## Worked example: band gaps of crystals that contain phosphorus

The band gaps of 8 crystals that contain phosphorus appear in the table that follows. They come from calculations with PBEsol, carried out in FLEUR MaX-R8.1. All geometries were taken from earlier relaxations with r2SCAN. The mean atomic mass listed here is fixed by the formula and is not part of the computed data.

| crystal | structure | mean atomic mass (u) | band gap (eV) |
|---|---|---|---|
| Ta6As5P | P-62m | 124.27 | 0.00 |
| BSbAsP | R3m | 59.62 | 0.00 |
| In4AsP3 | Cm | 78.39 | 0.27 |
| Ga2PN | P4/mmm | 46.11 | 0.00 |
| Al4As3P | R3m | 45.46 | 1.28 |
| In3SbAsP | P3m1 | 95.35 | 0.00 |
| SrMg2P2 | P-3m1 | 39.64 | 1.35 |
| Al3SbAsP | Imm2 | 51.43 | 1.01 |

As a general tendency, where the band gap is larger, the mean atomic mass is lower. This does not hold for every pair. Although the band gap of In4AsP3 (0.27 eV) is larger than that of Ga2PN (0.00 eV), the mean atomic mass of In4AsP3 is higher: 78.39 u against 46.11 u. It is usual for band gaps from PBEsol to fall below the measured values.